Table 1 lists the density of states near the Fermi level, work function and mean nearest-neighbour distance of 14 films that contain aluminium, calculated at the PBEsol level with GPAW.

| crystal | crystal structure | film | DOS within 0.2 eV of the Fermi level (states/eV per atom) | work function (eV) | mean nearest-neighbour distance (Å) |
|---|---|---|---|---|---|
| AlFe2B2(100) | Cmmm | 8.7 Å | 0.7 | 4.957 | 1.976 |
| MgCr4Al(110) | – | 8 Å, Mg at the surface | 1.2 | 4.258 | 2.321 |
| Al3NiPt(11-20) | P3m1 | 8.2 Å | 0.3 | 4.763 | 2.453 |
| Al2CoNi(110) | P4/mmm | 4.0 Å | 0.8 | 4.828 | 2.461 |
| Al2CuPt(100) | P2_1 | 9.5 Å | 0.4 | 4.635 | 2.461 |
| Al2NiCu(110) | P4/mmm | 8.2 Å | 0.4 | 4.783 | 2.467 |
| Mn2ZnAl(110) | P4/mmm | 3.8 Å | 1.1 | 4.452 | 2.563 |
| Al2Cu(100) | C2/m | 15.9 Å | 0.4 | 4.157 | 2.566 |
| AlPd(110) | CsCl type | 6.5 Å | 0.4 | 4.772 | 2.589 |
| YVAl6(100) | I4mm | 4.0 Å | 0.9 | 3.877 | 2.685 |
| Li5Al4(10-10) | P-3m1 | 11.5 Å | 0.3 | 3.436 | 2.686 |
| Ti2AlGa(110) | Pmmm | 6.9 Å | 1.2 | 4.363 | 2.737 |
| ScAl(110) | CsCl type | 7.1 Å | 1.0 | 3.999 | 2.897 |
| Sc3Al(111) | Cu3Au type | 10.1 Å | 1.5 | 3.792 | 3.011 |

There is a clear tendency for the mean nearest-neighbour distance to be smaller in crystals whose work function is larger. For AlPd(110) and MgCr4Al(110), the trend does not hold: the work function is 4.772 eV for AlPd(110) and 4.258 eV for MgCr4Al(110), whereas the mean nearest-neighbour distance is 2.589 Å and 2.321 Å, respectively, so the mean nearest-neighbour distance of AlPd(110) is larger. AlFe2B2(100) shows the largest work function in the set, 4.957 eV, and Li5Al4(10-10) the smallest, 3.436 eV.